For 11 crystals that contain platinum we calculated the Young's modulus and volume per atom with PET-OMAD-S, using UPET 0.3.1, and the results are collected in the table below.

\begin{tabular}{lrr}
\hline
crystal & Young's modulus (GPa) & volume per atom (Å³) \\
\hline
Pt2Ir2Si3Ge (Pm) & 202 & 14.797 \\
Pd2Pt2SiGe3 (I4mm) & 116 & 15.278 \\
Ti3Pt (Pm-3n) & 192 & 15.433 \\
ZrPtSi2 (Pmn2\_1) & 168 & 15.440 \\
Ta6GaPt (Pm-3) & 222 & 16.840 \\
Pt3GeS4 (Pmmm) & 54 & 19.263 \\
CaHfPt2 (Amm2) & 102 & 19.507 \\
Cd8CuPt3 (Pm-3m) & 34 & 20.796 \\
PtGe (zinc blende) & 4 & 21.259 \\
PdPt2Te6 (R-3) & 81 & 24.021 \\
CsKPtC2 (P2/m) & 42 & 25.967 \\
\hline
\end{tabular}

Across the table, the Young's modulus ranges from 4 GPa for PtGe to 222 GPa for Ta6GaPt. The volume per atom and the Young's modulus broadly move in opposite directions: a larger volume per atom usually comes with a lower Young's modulus. A counterexample is Ta6GaPt, whose volume per atom (16.840 Å³) is larger than that of Pd2Pt2SiGe3 (15.278 Å³) but whose Young's modulus (222 GPa) is higher than the value for Pd2Pt2SiGe3 (116 GPa). A further case is PdPt2Te6 compared with Cd8CuPt3: the volume per atom of PdPt2Te6 is larger (24.021 Å³ against 20.796 Å³), and still its Young's modulus of 81 GPa is higher than the 34 GPa found for Cd8CuPt3. The mean Young's modulus is 162 GPa among the 3 crystals that contain silicon and 91 GPa among those that do not.